# Calculated density of states near the Fermi level, volume per atom and formation energy of crystals of space group R-3m

The table lists the density of states near the Fermi level, volume per atom and formation energy of 8 crystals of space group R-3m, as calculated with PBEsol in Quantum ESPRESSO 7.5.

| crystal | DOS within 0.2 eV of the Fermi level (states/eV per atom) | volume per atom (Å³) | formation energy (eV/atom) |
|---|---|---|---|
| Pb2IN | 0.15 | 24.8 | 0.06 |
| Al3Rh | 0.46 | 15.1 | −0.41 |
| CuW | 0.61 | 13.9 | 0.41 |
| Al4NiRhRu2 | 0.19 | 12.8 | −0.80 |
| Mn2CdNi4Si | 0.63 | 12.1 | −0.17 |
| Zr2Hf2CN3 | 0.29 | 11.8 | −1.73 |
| Nb2CN | 0.32 | 10.8 | −0.96 |
| HfTi2Nb2N5 | 0.35 | 10.2 | −1.65 |

Where the formation energy is higher, the volume per atom is mostly larger too. An exception is found in CuW and Pb2IN: the formation energy of CuW is higher (0.41 eV/atom against 0.06 eV/atom), yet its volume per atom is smaller (13.9 Å³ against 24.8 Å³). The smallest volume per atom was calculated for HfTi2Nb2N5 and the largest for Pb2IN, with values of 10.2 Å³ and 24.8 Å³ respectively.